# Table of mean nearest-neighbour distance and density for crystals of two elements

Calculated values of mean nearest-neighbour distance and density for 14 crystals of two elements follow. Method: revPBE, program: SIESTA 5.4.2.

| crystal | mean nearest-neighbour distance (Å) | density (g/cm³) |
|---|---|---|
| Ba3Sr (Fm-3m) | 4.20 | 3.64 |
| AuSn4 (Ccce) | 2.95 | 8.18 |
| PdPt (P4/mmm) | 2.80 | 16.03 |
| AlSb (zinc blende) | 2.72 | 3.99 |
| NiPb2 (Pnnm) | 2.68 | 10.51 |
| Co3Rh (P-6m2) | 2.52 | 9.52 |
| CuS (P6_3/mmc) | 2.24 | 4.43 |
| TaC (P6_3/mmc) | 2.15 | 12.06 |
| TiN (rock salt) | 2.14 | 5.26 |
| WO2 (rutile) | 1.99 | 10.50 |
| BP (zinc blende) | 1.99 | 2.87 |
| IrO2 (rutile) | 1.98 | 11.32 |
| Ta2O5 (Pmmn) | 1.92 | 7.34 |
| WO3 (P4/ncc) | 1.84 | 6.59 |

No clear relation between mean nearest-neighbour distance and density appears in this table. AlSb and NiPb2 have nearly the same mean nearest-neighbour distance, 2.72 Å and 2.68 Å, but clearly different densities, 3.99 g/cm³ and 10.51 g/cm³. The mean nearest-neighbour distance is largest for Ba3Sr at 4.20 Å and smallest for WO3 at 1.84 Å.